## Computed defect formation energy and maximum shift of a host atom for point defects in crystals that contain tungsten

For 9 point defects in crystals that contain tungsten, the following table gives the defect formation energy and maximum shift of a host atom as calculated with PET-MAD-S 1.6 in UPET.

\begin{tabular}{lrrrr}
\hline
crystal & crystal structure & defect & defect formation energy (eV) & max. shift of a host atom (Å) \\
\hline
W2MoN3 & P-6m2 & Mo vacancy, cell of 23 atoms & -1.8 & 0.20 \\
Nb2W & P-3m1 & W-on-Nb antisite, +1\% biaxial strain in the (0001) plane, cell of 27 atoms & -0.1 & 0.04 \\
WMo2S6 & – & W-on-Mo antisite, sheet, cell of 36 atoms & 0.2 & 0.01 \\
WSiC2 & R3m & C vacancy (4-fold site), cell of 27 atoms & 0.6 & 0.54 \\
W2Si3Ge & Amm2 & Ge-on-Si antisite (next to 3 Ge, 2 Si and 5 W), cell of 36 atoms & 0.7 & 0.03 \\
Ti2Al9W & P4/mmm & Al vacancy (site 1 of 4), cell of 23 atoms & 0.9 & 0.07 \\
WMo2Si6 & C222 & W vacancy, cell of 35 atoms & 2.4 & 0.08 \\
AgW3 & Cu3Au type & W-on-Ag antisite, cell of 32 atoms & 2.5 & 0.03 \\
NbAlWC & P-6m2 & Al vacancy (next to 6 Al and 6 Nb), cell of 31 atoms & 3.2 & 0.04 \\
\hline
\end{tabular}

Of all the crystals in the table, the Al vacancy in NbAlWC has the highest defect formation energy at 3.2 eV, while the Mo vacancy in W2MoN3 has the lowest defect formation energy at -1.8 eV. Sorting by maximum shift of a host atom leaves the defect formation energy scattered without a clear pattern.